Maximum gap near the Fermi level and change in volume per atom of point defects in crystals that contain selenium

For 12 point defects in crystals that contain selenium, the table gives the maximum gap near the Fermi level and change in volume per atom as PBE+D3(BJ) calculations in VASP 6.6.1 yield them.

| crystal | crystal structure | defect | max. gap near the Fermi level (eV) | change in volume (%) |
|---|---|---|---|---|
| ZrSnSe2S2 | P3m1 | Br-doped, cell of 24 atoms | 0.408 | 2.2 |
| GaIn3Se2S2 | P3m1 | I-doped, cell of 32 atoms | 0.565 | 1.8 |
| MoSe2 | P6_3/mmc | Te-doped, cell of 24 atoms | 0.703 | 1.6 |
| WTeSe | P-6m2 | Nb-doped, cell of 24 atoms | 0.446 | 1.0 |
| W2SeS3 | P3m1 | Ta-doped, cell of 24 atoms | 0.575 | 0.6 |
| Mo2Se3S | P3m1 | 12.5% Nb | 0.514 | 0.4 |
| Mo3SeS5 | Cm | 10% Cl | 0.659 | 0.2 |
| WMoSe2S2 | P-6m2 | As-doped, cell of 24 atoms | 0.543 | -0.2 |
| WMo2Se6 | Cm | S-doped, cell of 27 atoms | 0.784 | -0.6 |
| Sb4Se3SI4 | Pm | P-doped, cell of 24 atoms | 1.169 | -1.2 |
| ZrHfSe2S2 | P3m1 | N-doped, cell of 24 atoms | 0.272 | -1.6 |
| PtSnSeS3 | Pm | Ti-doped, cell of 24 atoms | 0.246 | -2.2 |

The maximum gap near the Fermi level ranges from 0.246 eV for Ti-doped PtSnSeS3 to 1.169 eV for P-doped Sb4Se3SI4. We find no clear connection between the maximum gap near the Fermi level and the change in volume per atom among these crystals.